# Computed distance to the site's neighbours and change in volume per atom of point defects in crystals that contain tantalum

The table lists distance to the site's neighbours and change in volume per atom for 10 point defects in crystals that contain tantalum. I calculated every value with PET-OMAD-S, running UPET 0.3.1.

```
crystal      crystal structure                      defect  mean distance to neighbours (Å)  change in volume (%)
TaSi4C5                   Imm2                     12.5% P                             1.81                  -1.2
TaW5N6                    P3m1                     16.7% O                             2.12                  -0.7
TaNbP2                    Pmm2   W-doped, cell of 32 atoms                             2.49                  -0.6
TaNbC2                   P-6m2   W-doped, cell of 32 atoms                             2.12                  -0.5
Zr2TaC                P6_3/mmc                     12.5% O                             2.27                  -0.4
TaAl3                     Cmmm  Nb-doped, cell of 36 atoms                             2.84                   0.1
Ta2Ag2Te3S3               Amm2                    16.7% As                             2.68                   0.8
TiTaAl4                   Amm2  Pb-doped, cell of 36 atoms                             2.90                   1.8
TaWN2                     Pmm2  As-doped, cell of 24 atoms                             2.40                   5.4
Ta2Mo2CN3                 P3m1                      25% Bi                             2.80                  11.3
```

In terms of distance to the site's neighbours, the range runs from 1.81 Å for TaSi4C5 with 12.5% P up to 2.90 Å for Pb-doped TiTaAl4. There is a tendency for a larger distance to the site's neighbours to come with a larger change in volume per atom. Compare Nb-doped TaAl3 with As-doped TaWN2. The distance to the site's neighbours of Nb-doped TaAl3 is larger (2.84 Å against 2.40 Å), and still its change in volume per atom of 0.1 % is smaller than that of As-doped TaWN2, which is 5.4 %. With 2.84 Å for Nb-doped TaAl3 and 2.80 Å for Ta2Mo2CN3 with 25% Bi, the distance to the site's neighbours is close, but the change in volume per atom comes out at 0.1 % and 11.3 % respectively.